Longitudinal speed of sound and shear modulus for a set of crystals of space group Pmn2_1

This table gives calculated values of the longitudinal speed of sound and shear modulus for 14 crystals of space group Pmn2_1. The calculations used SevenNet-0 as implemented in SevenNet.

| crystal | longitudinal speed of sound (km/s) | shear modulus (GPa) |
|---|---|---|
| Mo2AsP | 5.505 | 46.35 |
| InNi2Sb | 3.834 | 17.46 |
| YTi2CuO6 | 5.709 | 42.34 |
| CoRuSiGe | 5.237 | 49.58 |
| NbNF | 6.015 | 45.82 |
| FeAsI | 4.918 | 45.26 |
| FePI | 4.511 | 33.65 |
| Ti2Pd2SiGe | 5.108 | 32.37 |
| TaIrO4 | 5.173 | 53.19 |
| Cs3KP2O6F2 | 3.067 | 9.58 |
| CoIrSi2 | 4.980 | 51.45 |
| NbHN | 6.348 | 55.65 |
| Ni2SiGe | 5.206 | 31.21 |
| NiPtSiGe | 4.169 | 26.73 |

Crystals with a higher longitudinal speed of sound tend to have a higher shear modulus as well. YTi2CuO6 and CoIrSi2 go against this tendency. The longitudinal speed of sound of YTi2CuO6 is higher (5.709 km/s against 4.980 km/s), while its shear modulus is lower: 42.34 GPa against 51.45 GPa. The same holds for NbNF and TaIrO4: although NbNF has a higher longitudinal speed of sound, 6.015 km/s compared with 5.173 km/s, its shear modulus (45.82 GPa) is lower than that of TaIrO4 (53.19 GPa).